### Formation energy, maximum zone-centre phonon frequency without LO shift and volume per atom for crystals of space group P4/mmm

Calculated values (PET-OMat-S, UPET) of the formation energy, maximum zone-centre phonon frequency without LO shift and volume per atom are tabulated for 14 crystals of space group P4/mmm. Unlike the other columns, the mean atomic mass is fixed by the formula.

```
crystal	formation energy (eV/atom)	mean atomic mass (u)	max. phonon at Γ, no LO shift (cm⁻¹)	volume per atom (Å³)
V2CN	-0.754	32	630.82	8.888
Fe2CoSi	-0.274	50	349.41	11.183
AlCo2Cu	-0.118	52	317.62	11.438
Mn6FePtN2	-0.283	61	625.27	11.517
Co2NiIr	0.058	92	235.98	11.874
NiCu2Pt	-0.073	95	237.29	12.562
Al5Ni2PtRu2	-0.721	65	371.09	13.237
Co4NiAg2Pt	0.340	88	260.35	13.382
TaAl3Ni2	-0.530	63	341.90	13.566
InPt5Si	-0.541	160	355.21	16.277
TiTa2Mo3	-0.127	116	255.37	16.533
Zr2NiPt	-0.645	109	214.78	17.697
Lu2Ga8Cu	-0.372	88	208.98	18.323
LaGa5Fe	-0.366	78	233.27	19.093
```

The maximum zone-centre phonon frequency without LO shift of V2CN, 630.82 cm⁻¹, is the highest maximum zone-centre phonon frequency without LO shift in the table. At the other end stands Lu2Ga8Cu with 208.98 cm⁻¹. Crystals with a larger volume per atom mostly have a lower maximum zone-centre phonon frequency without LO shift. An exception is InPt5Si: its volume per atom is larger than that of Co2NiIr (16.277 Å³ against 11.874 Å³), yet its maximum zone-centre phonon frequency without LO shift is higher (355.21 cm⁻¹ against 235.98 cm⁻¹). Al5Ni2PtRu2 and AlCo2Cu likewise depart from the tendency. The volume per atom of Al5Ni2PtRu2 is larger (13.237 Å³ against 11.438 Å³), but its maximum zone-centre phonon frequency without LO shift, at 371.09 cm⁻¹, is higher than the 317.62 cm⁻¹ of AlCo2Cu. AlCo2Cu (volume per atom 11.438 Å³, maximum zone-centre phonon frequency without LO shift 317.62 cm⁻¹) and Mn6FePtN2 (volume per atom 11.517 Å³, maximum zone-centre phonon frequency without LO shift 625.27 cm⁻¹) match in the one property but not in the other.